## Calculated mean nearest-neighbour distance, formation energy, density and band gap of crystals of space group P2_1/c that contain sulfur

Listed are 13 crystals of space group P2_1/c that contain sulfur with their mean nearest-neighbour distance, formation energy, density and band gap, as calculated with PBE in VASP 6.6.1.

| crystal | mean nearest-neighbour distance (Å) | formation energy (eV/atom) | density (g/cm³) | band gap (eV) |
|---|---|---|---|---|
| Li2SO4 | 1.62 | -1.94 | 2.148 | 6.095 |
| Na2ZnS2 | 2.52 | -0.99 | 2.681 | 2.299 |
| MgBeS4 | 2.21 | -0.64 | 2.699 | 2.059 |
| SiS2O6 | 1.59 | -1.53 | 2.742 | 5.210 |
| GeS2O6 | 1.61 | -1.22 | 3.133 | 3.000 |
| SnPS3 | 2.19 | -0.35 | 3.364 | 1.768 |
| WS3 | 2.23 | -0.33 | 4.114 | 0.844 |
| ZnCuS4 | 2.20 | -0.22 | 4.132 | 0.000 |
| BaSnS2 | 2.74 | -1.32 | 4.382 | 1.615 |
| CuAgS2 | 2.32 | -0.06 | 4.960 | 0.000 |
| HfSnS4 | 2.53 | -0.80 | 5.154 | 0.261 |
| HfS2 | 2.53 | -1.48 | 6.599 | 0.911 |
| FeTeS | 2.39 | -0.08 | 6.895 | 0.000 |

Band gap and density tend to move in opposite directions, a larger band gap mostly going with a lower density. Although the band gap of HfS2 is larger than that of ZnCuS4 (0.911 eV against 0.000 eV), its density is higher (6.599 g/cm³ against 4.132 g/cm³). For the 3 crystals that contain oxygen, the mean band gap is 4.768 eV, against 0.976 eV for the others.